**Calculated mean nearest-neighbour distance, minimum optical phonon frequency and maximum atomic spin moment of crystals of space group P4/mmm**

The following table gathers 9 crystals of space group P4/mmm, together with their mean nearest-neighbour distance, minimum optical phonon frequency and maximum atomic spin moment as calculated at the PBEsol level in the unnamed code.

| crystal | mean nearest-neighbour distance (Å) | min. optical phonon at Γ (cm⁻¹) | max. spin moment of an atom (μB) |
|---|---|---|---|
| ZrCrN2 | 2.178 | 158.94 | 2.396 |
| Fe3Pt | 2.483 | 139.61 | 2.792 |
| Al2Ni9Ge | 2.486 | 111.48 | 0.234 |
| FePdPt2 | 2.718 | 104.69 | 3.255 |
| Ga3Co2Ir | 2.493 | 84.18 | 0.330 |
| MgTiPt2 | 2.727 | 78.34 | 0.256 |
| ZrVGe2 | 2.598 | 76.73 | 0.485 |
| Al6Co3PtRu2 | 2.500 | 65.26 | 0.251 |
| Ta2CoRu | 2.658 | -37.37 | 1.044 |

As a rule, though not without exceptions, the crystals whose mean nearest-neighbour distance is larger are those whose minimum optical phonon frequency is lower. Not every pair follows the trend. Compare FePdPt2 and Al6Co3PtRu2: the mean nearest-neighbour distance is 2.718 Å for FePdPt2 and 2.500 Å for Al6Co3PtRu2, while the minimum optical phonon frequency is 104.69 cm⁻¹ and 65.26 cm⁻¹, so here the minimum optical phonon frequency is higher for the crystal whose mean nearest-neighbour distance is larger. Of all the crystals here, ZrCrN2 has the highest minimum optical phonon frequency (158.94 cm⁻¹), while Ta2CoRu has the lowest (-37.37 cm⁻¹).

A negative number in this table of phonon frequencies does not describe a real vibration with a minus sign but an imaginary frequency, and its presence means the structure would not stay in this form.